Formation energy and net spin moment per atom of crystals of space group P-3m1

This section reports calculated formation energy and net spin moment per atom for 8 crystals of space group P-3m1. All values come from PBEsol calculations carried out in Quantum ESPRESSO.

| crystal | formation energy (eV/atom) | net moment per atom (μB) |
|---|---|---|
| Mn6Fe3Si2Ge | -0.249 | 0.538 |
| Fe2Co3Ge | -0.131 | 1.664 |
| V2Ge2Te5 | -0.086 | 0.457 |
| TiVCrN3 | -1.229 | 0.341 |
| TiCrSe2 | -0.718 | 0.874 |
| Mn2CdSnO6 | -1.475 | 0.769 |
| Mn2CdGeO6 | -1.396 | 0.687 |
| Mn2CdSiO6 | -1.515 | 0.800 |

Within this set, knowing the formation energy of a crystal says little about its net spin moment per atom. Of the crystals listed, Fe2Co3Ge has the largest net spin moment per atom, at 1.664 μB, and TiVCrN3 the smallest net spin moment per atom, at 0.341 μB.